The band gaps of 13 crystals that contain silicon were calculated with r2SCAN+rVV10, using the unnamed plane-wave code, and are collected in the table. The mean atomic mass needs no calculation beyond the formula itself.

```
crystal           band gap (eV)  mean atomic mass (u)
CaSiH6 (R-3)                2.2                  9.28
MoSi2 (I4/mmm)              0.0                 50.71
Al2SiO5 (Pnnm)              5.5                 20.26
Fe11Si5 (Pm-3m)             0.0                 47.17
SiO2 (P6_322)               6.0                 20.03
SiO2 (C222_1)               6.3                 20.03
NiSi2 (fluorite)            0.0                 38.29
SiRh2 (Pnma)                0.0                 77.97
ZnSiN2 (Pna2_1)             3.9                 30.37
SiO2 (P4_12_12)             6.3                 20.03
SiSe2 (Ibam)                2.0                 62.01
SiO2 (C2/c)                 6.5                 20.03
Si3Ru2 (Pbcn)               0.7                 57.28
```

Where the band gap is larger, the mean atomic mass is mostly lower. The tendency does not hold for SiSe2 and NiSi2. Although SiSe2 has the larger band gap of the two (2.0 eV, 0.0 eV), its mean atomic mass of 62.01 u is higher than the 38.29 u of NiSi2. Crystals that contain oxygen (5 of them) have an average band gap of 6.1 eV, and the others one of 1.1 eV.